The maximum zone-centre phonon frequency without LO shift, mean nearest-neighbour distance and minimum optical phonon frequency of 11 crystals that contain gallium follow, all computed in SevenNet with SevenNet-0.

<table>
<tr><th>crystal</th><th>structure</th><th>max. phonon at Γ, no LO shift (cm⁻¹)</th><th>mean nearest-neighbour distance (Å)</th><th>min. optical phonon at Γ (cm⁻¹)</th></tr>
<tr><td>Ga2Pt</td><td>antifluorite</td><td>135.43</td><td>2.60</td><td>130.9</td></tr>
<tr><td>Zr6Ga2Pt</td><td>P-62m</td><td>188.42</td><td>2.83</td><td>48.0</td></tr>
<tr><td>Lu2GaPt8Sb</td><td>R3m</td><td>250.05</td><td>2.78</td><td>−54.6</td></tr>
<tr><td>AlGaBi2</td><td>P-4m2</td><td>257.69</td><td>2.79</td><td>47.9</td></tr>
<tr><td>AlGaInSb3</td><td>Cm</td><td>281.73</td><td>2.72</td><td>48.8</td></tr>
<tr><td>GaInAsN</td><td>I2_12_12_1</td><td>391.01</td><td>2.20</td><td>41.5</td></tr>
<tr><td>Al4GaAsP4</td><td>R3m</td><td>405.99</td><td>2.39</td><td>52.9</td></tr>
<tr><td>Al2GaIn2P5</td><td>R3m</td><td>407.59</td><td>2.42</td><td>42.5</td></tr>
<tr><td>YGaN2</td><td>P-4m2</td><td>510.09</td><td>2.10</td><td>149.7</td></tr>
<tr><td>Ga4InN5</td><td>R3m</td><td>663.16</td><td>1.97</td><td>67.5</td></tr>
<tr><td>ScGaO3</td><td>R3m</td><td>682.22</td><td>2.05</td><td>83.7</td></tr>
</table>

A higher maximum zone-centre phonon frequency without LO shift mostly comes with a smaller mean nearest-neighbour distance. Compare AlGaBi2 with Ga2Pt: the maximum zone-centre phonon frequency without LO shift of AlGaBi2 is higher at 257.69 cm⁻¹ (against 135.43 cm⁻¹), but its mean nearest-neighbour distance of 2.79 Å is larger than the 2.60 Å of Ga2Pt. Another case: Al2GaIn2P5 shows a higher maximum zone-centre phonon frequency without LO shift than GaInAsN does (407.59 cm⁻¹ and 391.01 cm⁻¹), and still its mean nearest-neighbour distance, at 2.42 Å, is larger than the 2.20 Å of GaInAsN. At the top in mean nearest-neighbour distance stands Zr6Ga2Pt with 2.83 Å, at the bottom Ga4InN5 with 1.97 Å.

The table gives imaginary frequencies a minus sign. A structure with such a frequency is not stable in the form shown.